For 17 germanium-doped crystals, the table gives the distance to the site's neighbours and substitution energy. These values come from calculations with PET-OMat-S, carried out in UPET.

| crystal | crystal structure | defect | mean distance to neighbours (Å) | substitution energy (eV) |
|---|---|---|---|---|
| SiO2 | P4_12_12 | Ge-doped, cell of 24 atoms | 1.75 | 3.7 |
| Si3N4 | I-43d | Ge-doped, cell of 28 atoms | 1.86 | 2.4 |
| AlN | zinc blende | Ge-doped, cell of 54 atoms | 1.90 | 2.5 |
| AlIn2N3 | P3m1 | Ge-doped, cell of 36 atoms | 2.02 | 2.9 |
| Al6CoAg3 | P3m1 | Ge-doped, cell of 30 atoms | 2.35 | 0.7 |
| Ga5As4P | Cm | Ge-doped, cell of 50 atoms | 2.43 | 0.9 |
| GaAlAs2 | P3m1 | Ge-doped, cell of 36 atoms | 2.51 | 1.1 |
| Mg2Pd3Si | R-3m | Ge-doped, cell of 24 atoms | 2.52 | 0.4 |
| In4AsP3 | Pm | Ge-doped, cell of 32 atoms | 2.62 | 1.1 |
| TaGaCd2P4 | Pmm2 | Ge-doped, cell of 32 atoms | 2.63 | 1.6 |
| In2SbAs | R3m | Ge-doped, cell of 28 atoms | 2.64 | 0.7 |
| In4SbAsP2 | Cm | Ge-doped, cell of 32 atoms | 2.65 | 0.6 |
| WSi2 | I4/mmm | Ge-doped, cell of 27 atoms | 2.66 | 0.7 |
| WMoSi4 | P2 | Ge-doped, cell of 36 atoms | 2.66 | 0.8 |
| Cs2TiPS | Pmmm | Ge-doped, cell of 25 atoms | 2.68 | 1.0 |
| HfTi3Si8 | C222 | Ge-doped, cell of 24 atoms | 2.73 | 0.3 |
| Ti2SbP | P6_3/mmc | Ge-doped, cell of 32 atoms | 2.73 | 0.2 |

The 3 crystals that contain nitrogen have a mean distance to the site's neighbours of 1.93 Å, the others one of 2.54 Å. As a rule, though not a strict one, the crystals with a larger distance to the site's neighbours are those with a lower substitution energy. Ge-doped Cs2TiPS does not fit this tendency: its distance to the site's neighbours is larger than that of Ge-doped Mg2Pd3Si (2.68 Å against 2.52 Å), yet its substitution energy is higher (1.0 eV against 0.4 eV).